For 8 crystals that contain arsenic, the volume per atom, bulk modulus and Young's modulus were calculated with PBEsol using VASP. The results are collected in the following table.

| crystal | structure | volume per atom (Å³) | bulk modulus (GPa) | Young's modulus (GPa) |
|---|---|---|---|---|
| GeAs3 | Im-3m | 19.4 | 87 | 136.43 |
| Al3As2N | I-4m2 | 17.7 | 95 | 119.93 |
| Li2CuAs | P6_3/mmc | 14.6 | 58 | 99.47 |
| Al6Sb2AsP3 | P3m1 | 23.6 | 70 | 94.88 |
| GaInAsP | Pmm2 | 24.0 | 68 | 92.66 |
| GaInAsP | Pm | 23.9 | 68 | 92.33 |
| RbMg4ScAs4 | P2/m | 23.3 | 51 | 82.24 |
| K4AgAuAs2 | C2/m | 28.8 | 23 | 30.18 |

The largest volume per atom in the table belongs to K4AgAuAs2 (28.8 Å³), the smallest to Li2CuAs (14.6 Å³). There is a general tendency for the volume per atom to be smaller in crystals with a higher Young's modulus.

The tendency does not hold for GeAs3 and Li2CuAs: with 136.43 GPa the Young's modulus of GeAs3 is higher than the 99.47 GPa of Li2CuAs, while the volume per atom of GeAs3, 19.4 Å³, is larger than that of Li2CuAs, 14.6 Å³. Another exception is found for GaInAsP (Pmm2) and RbMg4ScAs4. Although GaInAsP (Pmm2) has the higher Young's modulus, at 92.66 GPa against 82.24 GPa, its volume per atom of 24.0 Å³ is larger than the 23.3 Å³ obtained for RbMg4ScAs4.